**Crystals of space group I-4: density and mean nearest-neighbour distance**

Here we list 11 crystals of space group I-4 together with their density and mean nearest-neighbour distance. The values are results of PET-OMat-S calculations that we run in UPET. The column for mean atomic mass comes from the formula alone. Calculations of this kind do not show whether all of these crystals can be made, and some of them exist only on paper.

| crystal | mean atomic mass (u) | density (g/cm³) | mean nearest-neighbour distance (Å) |
|---|---|---|---|
| ZnCd2HgTe4 | 125.15 | 5.997 | 2.759 |
| ZnAu2GeTe4 | 130.29 | 6.986 | 2.703 |
| AlGaAg2Te4 | 102.86 | 5.407 | 2.699 |
| AlIn4As5 | 86.09 | 5.059 | 2.580 |
| Ga4InAs5 | 76.83 | 5.122 | 2.511 |
| CuAgHgGeSe4 | 95.06 | 6.148 | 2.493 |
| CdCuAgSiSe4 | 78.47 | 5.283 | 2.430 |
| BeCu2SnSe4 | 71.34 | 5.364 | 2.350 |
| Mg2SiSnN4 | 31.43 | 4.169 | 1.898 |
| GaPO4 | 27.45 | 2.913 | 1.597 |
| BAsO4 | 24.95 | 3.445 | 1.521 |

The table shows a tendency for mean nearest-neighbour distance and mean atomic mass to rise together. Compare ZnCd2HgTe4 with ZnAu2GeTe4: ZnCd2HgTe4 has the larger mean nearest-neighbour distance, 2.759 Å against 2.703 Å, while its mean atomic mass of 125.15 u is lower than the 130.29 u of ZnAu2GeTe4. For mean nearest-neighbour distance, the values run between 1.521 Å for BAsO4 and 2.759 Å for ZnCd2HgTe4.